Band gaps in a set of crystals of space group I-4

Calculations with r2SCAN, run in VASP, provide the band gaps of the 7 crystals of space group I-4 listed below. The underlying structures are those obtained from an earlier relaxation with PBEsol. The column for mean atomic mass follows from the formula of each crystal and does not depend on the calculations.

| crystal | mean atomic mass (u) | band gap (eV) |
|---|---|---|
| AlInCu2Se4 | 73.1 | 0.7 |
| CuAuRe2O8 | 63.4 | 0.8 |
| AlInCu2Te4 | 97.4 | 1.0 |
| AlInCu2S4 | 49.6 | 1.2 |
| ZnGa2S4 | 47.6 | 2.9 |
| LiSnBO4 | 28.6 | 3.4 |
| BaCaMo2O8 | 41.4 | 4.0 |

The extremes of the band gap in this set are BaCaMo2O8, at 4.0 eV, and AlInCu2Se4, at 0.7 eV, the former being the largest and the latter the smallest. A larger band gap is usually accompanied by a lower mean atomic mass in this table. Not every pair follows the trend. AlInCu2Te4, whose band gap is larger than that of AlInCu2Se4 (1.0 eV versus 0.7 eV), has a mean atomic mass of 97.4 u, which is higher than the 73.1 u found for AlInCu2Se4. Replacing one element by its heavier congeners gives AlInCu2S4 1.2 eV, AlInCu2Se4 0.7 eV, AlInCu2Te4 1.0 eV, and the band gap changes direction along the way. The 4 crystals that contain copper have a mean band gap of 0.9 eV, compared with 3.4 eV for the others.